**Density, mean nearest-neighbour distance and formation energy of crystals that contain selenium**

Calculations with PET-OMAD-S in UPET provided the density, mean nearest-neighbour distance and formation energy of the 9 crystals that contain selenium in the table. Values of the mean atomic mass were obtained from the formula, not from the calculations.

| crystal | structure | mean atomic mass (u) | density (g/cm³) | mean nearest-neighbour distance (Å) | formation energy (eV/atom) |
|---|---|---|---|---|---|
| Ga4Te3Se3 | Pm | 90 | 5.4 | 2.5083 | -0.34 |
| Ga2Tl2Te3Se | Pma2 | 126 | 7.4 | 2.7706 | -0.37 |
| SnSeS | Imma | 77 | 5.2 | 2.6260 | -0.39 |
| Pb4TeSeS2 | Pm | 137 | 7.8 | 2.8785 | -0.46 |
| Ga2TeSe2 | I4_1md | 85 | 5.0 | 2.4517 | -0.47 |
| TaInSe2 | P-6m2 | 113 | 8.2 | 2.6663 | -0.67 |
| K2Pd3Se4 | Fddd | 79 | 5.3 | 2.6720 | -0.69 |
| Mg3BeSe4 | P-43m | 50 | 3.5 | 2.3784 | -1.07 |
| LuSe | wurtzite | 127 | 7.4 | 2.6787 | -1.17 |

The density and the formation energy show no systematic relation here. For Ga4Te3Se3 and K2Pd3Se4, the density differs only slightly (5.4 g/cm³ against 5.3 g/cm³), whereas the formation energy differs considerably (-0.34 eV/atom against -0.69 eV/atom).